### Lattice parameter a, Poisson's ratio and density across crystals with the Heusler structure

What follows is a table of 8 crystals with the Heusler structure, each given with its lattice parameter a, Poisson's ratio and density. None of these figures was measured: they come from calculations with PBEsol, carried out in VASP.

| crystal | a (Å) | Poisson's ratio | density (g/cm³) |
|---|---|---|---|
| AgRu2W | 6.1671 | 0.3914 | 13.985 |
| LuZrRu2 | 6.5114 | 0.3052 | 11.268 |
| LiHfPd2 | 6.2944 | 0.4560 | 10.608 |
| Fe2CoRh | 5.7804 | 0.3389 | 9.407 |
| AlFe2Sn | 5.9208 | 0.2792 | 8.236 |
| LiNi2Sn | 5.9187 | 0.3881 | 7.786 |
| LiNi2Ge | 5.6029 | 0.3545 | 7.438 |
| LiNi2Si | 5.4809 | 0.3146 | 6.149 |

Of all the entries, AgRu2W shows the highest density and LiNi2Si the lowest: 13.985 g/cm³ against 6.149 g/cm³. Broadly speaking, lattice parameter a and density increase together in this table. The trend fails for LuZrRu2 against AgRu2W: LuZrRu2 leads in lattice parameter a (6.5114 Å against 6.1671 Å), but its density is lower (11.268 g/cm³ against 13.985 g/cm³).